**Point defects in crystals that contain carbon: density of states near the Fermi level and substitution energy**

Below are calculated density of states near the Fermi level and substitution energy for 9 point defects in crystals that contain carbon. Method: PBEsol, program: VASP.

| crystal | crystal structure | defect | DOS within 0.4 eV of the Fermi level (states/eV per atom) | substitution energy (eV) |
|---|---|---|---|---|
| Si3Ge4C | R3m | Sn-doped, cell of 32 atoms | 0.118 | −0.895 |
| NbSiC2 | R3m | Al-doped, cell of 28 atoms | 0.376 | −0.138 |
| Hf2Mo2C3 | R3m | W-doped, cell of 28 atoms | 0.431 | 0.157 |
| Nb3CN2 | P-6m2 | W-doped, cell of 24 atoms | 0.341 | 0.502 |
| TiCrC2 | R-3m | Fe-doped, cell of 28 atoms | 0.545 | 1.050 |
| Ti3Ta3Al2C4 | P-3m1 | Mo-doped, cell of 48 atoms | 0.302 | 1.061 |
| LuNi2B2C | I4/mmm | S-doped, cell of 30 atoms | 0.409 | 1.078 |
| Ti2Nb2CN3 | I4/mmm | W-doped, cell of 32 atoms | 0.443 | 1.886 |
| Hf2CN | C2/m | Mo-doped, cell of 32 atoms | 0.219 | 2.883 |

The highest density of states near the Fermi level belongs to Fe-doped TiCrC2 (0.545 states/eV per atom), the lowest to Sn-doped Si3Ge4C (0.118 states/eV per atom). There is no clear trend linking density of states near the Fermi level to substitution energy among these crystals. Defect energies are given for neutral defects, with atoms exchanged with the pure elements.